We calculated the formation energy and maximum atomic spin moment of 7 crystals that contain hydrogen with r2SCAN, using GPAW, and collected the results in this table. No calculation is needed for the mean atomic mass, since the formula fixes it.

```
crystal            formation energy (eV/atom)  mean atomic mass (u)  max. spin moment of an atom (μB)
MnFeH2O4 (Pmc2_1)                       -1.53                 22.10                              3.95
MnHO2 (Cmcm)                            -1.58                 21.99                              3.79
CrHO2 (I4/m)                            -1.84                 21.25                              2.76
CrHO2 (Cmcm)                            -1.88                 21.25                              2.75
CrHO2 (Pnma)                            -1.91                 21.25                              2.77
CrHO2 (Pmn2_1)                          -1.91                 21.25                              2.78
VHO2 (Cmcm)                             -1.96                 20.99                              1.84
```

MnFeH2O4 comes out on top for maximum atomic spin moment with 3.95 μB, while VHO2 sits at the bottom with 1.84 μB. There is a general tendency here: the maximum atomic spin moment is mostly larger where the mean atomic mass is higher.